Calculations with PET-OMat-S, performed in UPET, provide the transverse speed of sound, maximum zone-centre phonon frequency without LO shift and longitudinal speed of sound of the 9 crystals that contain aluminium gathered in the following table. The mean atomic mass simply reflects the formula of each crystal and is not a calculated result.

```
crystal	transverse speed of sound (km/s)	mean atomic mass (u)	max. phonon at Γ, no LO shift (cm⁻¹)	longitudinal speed of sound (km/s)
Al6Co3AgPt2 (P-3m1)	2.224	69.73	311.3	4.944
Nb3AlAgMo3 (Pmm2)	2.461	87.68	316.4	5.253
Ti2Al5Ag (P2)	2.626	42.31	307.9	5.633
Nb3AlRu2 (P4/mmm)	2.788	84.64	288.9	5.550
AlCo4W (F-43m)	3.037	74.43	418.7	5.792
Al8BiAs7 (Pmm2)	3.046	59.33	372.6	5.286
Al3GaIn2P6 (P3m1)	3.392	47.18	446.9	6.006
InAlN2 (R-3m)	4.239	42.45	583.7	7.256
Sc5AlN6 (P31m)	4.511	27.98	650.6	8.464
```

Crystals with a higher longitudinal speed of sound tend to have a higher transverse speed of sound as well. An example of an exception is provided by Ti2Al5Ag and Al8BiAs7. The longitudinal speed of sound is higher for Ti2Al5Ag (5.633 km/s) than for Al8BiAs7 (5.286 km/s), but the transverse speed of sound is lower for Ti2Al5Ag, at 2.626 km/s against 3.046 km/s. The mean longitudinal speed of sound is 5.277 km/s among the 3 crystals that contain silver and 6.392 km/s among the remaining ones. In terms of longitudinal speed of sound, the table spans from Al6Co3AgPt2, at 4.944 km/s, up to Sc5AlN6, at 8.464 km/s.